We calculated the bulk modulus and volume per atom of 12 crystals of three elements with r2SCAN, running the calculations in the unnamed plane-wave code. The table gathers the results.

| crystal | structure | bulk modulus (GPa) | volume per atom (Å³) |
|---|---|---|---|
| TaGaO4 | I4_1/amd | 257.58 | 11.03 |
| TiAlC2 | P4/mmm | 227.37 | 9.97 |
| Al3InO6 | R3 | 225.40 | 9.42 |
| GaBO3 | R-3c | 215.06 | 8.57 |
| Co2SiGe | P2_1 | 208.41 | 11.25 |
| ZrNbMo2 | Heusler | 186.24 | 17.50 |
| ZrPtSi | half-Heusler | 166.02 | 18.98 |
| Ti2Al5W | P4/mmm | 134.16 | 15.50 |
| NaNbO3 | R3c | 118.83 | 11.97 |
| Sc3InC | Pm-3m | 104.20 | 18.75 |
| SrCu2N2 | P2/m | 83.52 | 13.97 |
| K2PdC2 | P-3m1 | 37.54 | 23.83 |

Sort the rows by bulk modulus and the volume per atom mostly drops as you go, so a higher bulk modulus usually means a smaller volume per atom. ZrPtSi and SrCu2N2 run against this tendency. ZrPtSi has the higher bulk modulus of the two (166.02 GPa and 83.52 GPa), while its volume per atom is larger (18.98 Å³ and 13.97 Å³). If we take only the crystals that contain oxygen, there are 4 of them, and their mean bulk modulus is 204.22 GPa. The remaining ones come to 143.43 GPa.